Calculated formation energy and net spin moment per atom for a set of crystals that contain aluminium

For 18 crystals that contain aluminium, the formation energy and net spin moment per atom given below were computed with VASP 6.6.1 at the PBE level.

| crystal | structure | formation energy (eV/atom) | net moment per atom (μB) |
|---|---|---|---|
| AlCo6Mo | P-6m2 | -0.088 | 0.61 |
| AlCo2Cu | P-6m2 | -0.002 | 0.55 |
| V4AlTe8 | F-43m | -0.358 | 0.52 |
| MnAl4CoNi4 | P4mm | -0.535 | 0.45 |
| PrAlO3 | R-3c | -3.259 | 0.40 |
| Ta2NbAlCo8 | P3m1 | -0.228 | 0.25 |
| Al7Co4Ag3 | P3m1 | -0.065 | 0.23 |
| V3Al3Bi2Sb | C2 | 0.124 | 0.20 |
| VAl2BiO6 | R3 | -2.247 | 0.20 |
| Mn3Al10Ga2 | Cm | -0.191 | 0.04 |
| Hf3Mn8Al | R3m | -0.222 | 0.00 |
| Al2CoPt3 | Pmma | -0.743 | 0.00 |
| VAl18Co4Ni3 | Cm | -0.410 | 0.00 |
| Ti2Al3Ni | P6_3/mmc | -0.476 | 0.00 |
| Zr3AlCo2 | Fd-3m | -0.379 | 0.00 |
| Lu2MnAl | Pbcm | -0.140 | 0.00 |
| Ca3Mn2Al7 | R-3m | -0.242 | 0.00 |
| La8Al3Ni | P6_3mc | -0.259 | 0.00 |

The highest formation energy in the table, 0.124 eV/atom, belongs to V3Al3Bi2Sb, and the lowest, -3.259 eV/atom, to PrAlO3. For the crystals listed, the net spin moment per atom shows no evident dependence on the formation energy.